## Computed values for crystals of space group Pmm2 that contain oxygen: band gaps

For 11 crystals of space group Pmm2 that contain oxygen I ran LDA calculations in SIESTA 5.4.2. The table shows the resulting band gaps. The crystal structures come from a prior rVV10 relaxation. The average atomic mass is fixed by the formula, so it doesn't depend on the calculations.

```
crystal    mean atomic mass (u)  band gap (eV)
Ba2NbBiO6                  67.3          1.345
TiCrCl2O2                  33.8          0.000
Sr2NbBiO6                  57.3          1.302
ZnGe3O4                    43.4          0.995
NbPb2BiO6                  81.2          1.248
NbSn2BiO6                  63.5          1.503
ZnGe2SnO4                  49.2          1.252
Ca2NbBiO6                  47.8          1.419
SnPbO2                     89.5          0.309
TiCrBr2O2                  48.6          0.000
ZnSn3O4                    60.7          0.757
```

If you follow one element down its group, Ca2NbBiO6 1.419 eV, Sr2NbBiO6 1.302 eV, Ba2NbBiO6 1.345 eV, the band gap neither rises nor falls consistently. The mean atomic mass tells you little about the band gap in this table. I don't see a consistent pattern. I find almost equal mean atomic mass values for Ca2NbBiO6 and TiCrBr2O2, 47.8 u and 48.6 u, but a clear gap in the band gap, 1.419 eV against 0.000 eV.